Band gap and electron affinity of films with (0001) faces: calculated values

We consider 12 films with (0001) faces. For each of them, band gap and electron affinity were calculated with LAK, using VASP. All crystal structures had been optimized with PBEsol before the calculations.

```
crystal       crystal structure                               film  band gap (eV)  electron affinity (eV)
Te(0001)                 P3_121                             11.9 Å           0.35                   4.834
Ge4F(0001)                    –   13 Å, H-capped, F at the surface           0.73                   6.652
Ge4Br(0001)                   –  13 Å, H-capped, Br at the surface           0.74                   4.914
Ge4Cl(0001)                   –  13 Å, H-capped, Cl at the surface           0.76                   5.388
Ge3N4(0001)              P6_3/m                              7.7 Å           1.33                   4.886
Si3N4(0001)              P6_3/m                              4.4 Å           1.74                   4.263
Mg3P2(0001)               P-3m1                             13.0 Å           2.36                   1.675
Gd2SO2(0001)                  –             12 Å, S at the surface           2.62                   5.205
C(0001)                P6_3/mmc                    6.2 Å, H-capped           3.03                   0.632
Si2SO3(0001)                  –              7 Å, S at the surface           3.47                   4.080
SiO2(0001)               P3_121                             12.7 Å           4.26                   4.505
YOF(0001)                  R-3m                             18.8 Å           5.27                   1.446
```

For Ge4F(0001) the electron affinity is 6.652 eV, the largest value in the table. For C(0001) it is 0.632 eV, the smallest value. Compare any two crystals in the table. In most cases, the one with the larger electron affinity has the smaller band gap.

An exception to the trend: Ge4Cl(0001) has a larger electron affinity than Te(0001) (5.388 eV against 4.834 eV), but a larger band gap (0.76 eV against 0.35 eV). We find the same kind of exception for SiO2(0001) and Mg3P2(0001). Here SiO2(0001) has the larger electron affinity, 4.505 eV compared with 1.675 eV. Its band gap should then follow the tendency. Instead, the band gap of SiO2(0001) is larger, at 4.26 eV compared with 2.36 eV for Mg3P2(0001). Consider only the 4 crystals that contain germanium. Their mean electron affinity comes to 5.460 eV. The remaining crystals give a mean of 3.330 eV.